**Calculated product of resistivity and mean free path and density of states near the Fermi level of crystals that contain nitrogen**

Calculations with r2SCAN, carried out in VASP, gave the product of resistivity and mean free path and density of states near the Fermi level of 9 crystals that contain nitrogen shown in the table. The mean atomic mass was not calculated but followed directly from the formula of each crystal.

| crystal | structure | mean atomic mass (u) | resistivity × mean free path (×10⁻¹⁶ Ω m²) | DOS within 0.2 eV of the Fermi level (states/eV per atom) |
|---|---|---|---|---|
| CaGaN | P4/nmm | 41.27 | 25.6 | 0.138 |
| Hf2TiTaN2 | Amm2 | 102.30 | 15.6 | 0.388 |
| ZrHf2TiN2 | Amm2 | 87.35 | 15.4 | 0.412 |
| ZrTi2WN2 | Amm2 | 66.47 | 13.7 | 0.520 |
| Hf2VCN2 | P3m1 | 74.66 | 13.1 | 0.360 |
| ZrHf2CN2 | Imm2 | 81.37 | 9.8 | 0.249 |
| LaN2 | I4/mmm | 55.64 | 9.2 | 0.622 |
| Nb2VCN2 | I4/mmm | 46.13 | 6.9 | 0.485 |
| LaN2 | fluorite | 55.64 | 6.6 | 1.383 |

Among these crystals, the product of resistivity and mean free path reached its maximum of 25.6 ×10⁻¹⁶ Ω m² for CaGaN and its minimum of 6.6 ×10⁻¹⁶ Ω m² for LaN2 (fluorite). The product of resistivity and mean free path tended to be smaller where the density of states near the Fermi level was higher, with some exceptions. An exception was ZrHf2TiN2, whose density of states near the Fermi level of 0.412 states/eV per atom exceeded the 0.249 states/eV per atom of ZrHf2CN2, while its product of resistivity and mean free path of 15.4 ×10⁻¹⁶ Ω m² was larger than the 9.8 ×10⁻¹⁶ Ω m² of ZrHf2CN2. Whether all of these crystals can actually be made was not addressed by the calculations, and some of them exist only on paper.